## Crystals of space group I4_1/a that contain oxygen: band gap and volume per atom

This table gives the band gap and volume per atom of 11 crystals of space group I4_1/a that contain oxygen. The figures were calculated, using r2SCAN within the unnamed code.

\begin{tabular}{lrr}
\hline
crystal & band gap (eV) & volume per atom (Å³) \\
\hline
NiCu2O4 & 0.0 & 9.5 \\
Cu2PdO4 & 0.0 & 10.4 \\
Cu2PtO4 & 0.0 & 10.7 \\
ZrSnO4 & 4.0 & 11.5 \\
LuNbO4 & 4.2 & 11.9 \\
CaWO4 & 4.6 & 13.0 \\
NaIO4 & 2.7 & 13.9 \\
AgIO4 & 0.4 & 14.2 \\
SrWO4 & 5.0 & 14.7 \\
WPbO4 & 3.7 & 15.1 \\
BaWO4 & 5.3 & 16.8 \\
\hline
\end{tabular}

The volume per atom ranges from 9.5 Å³ for NiCu2O4 up to 16.8 Å³ for BaWO4. The volume per atom and the band gap tend to rise together: a larger volume per atom mostly goes with a larger band gap. The trend does not hold for AgIO4 and ZrSnO4. Although the volume per atom of AgIO4 is larger (14.2 Å³ against 11.5 Å³), its band gap of 0.4 eV is smaller than the 4.0 eV of ZrSnO4. Down the group, the volume per atom climbs steadily: CaWO4 13.0 Å³, SrWO4 14.7 Å³, BaWO4 16.8 Å³.